The table lists the density, effective electron mass, effective hole mass and band gap of 6 crystals of space group R3 that contain arsenic, calculated with PBEsol in the unnamed plane-wave code.

```
crystal,density (g/cm³),electron mass (mₑ),hole mass (mₑ),band gap (eV)
Al7As6P,3.5,0.31,0.251,1.3
Ga7As3P4,4.7,0.07,0.156,1.2
AlGa5As6,5.0,0.05,0.113,0.6
AlGa4InAs6,5.1,0.03,0.081,0.3
Ga7As6P,5.2,0.04,0.091,0.6
Cu6Hg3As4S12,5.6,0.09,0.212,0.4
```

In terms of density, Cu6Hg3As4S12 comes top with 5.6 g/cm³ and Al7As6P bottom with 3.5 g/cm³. Where the density is higher, the band gap is usually smaller, although the relation is not strict.

Ga7As6P does not follow this pattern: its density is higher than that of AlGa4InAs6 (5.2 g/cm³ against 5.1 g/cm³), yet its band gap is larger (0.6 eV against 0.3 eV). Averaged over the 3 crystals that contain phosphorus, the density is 4.5 g/cm³, compared with 5.2 g/cm³ for the others.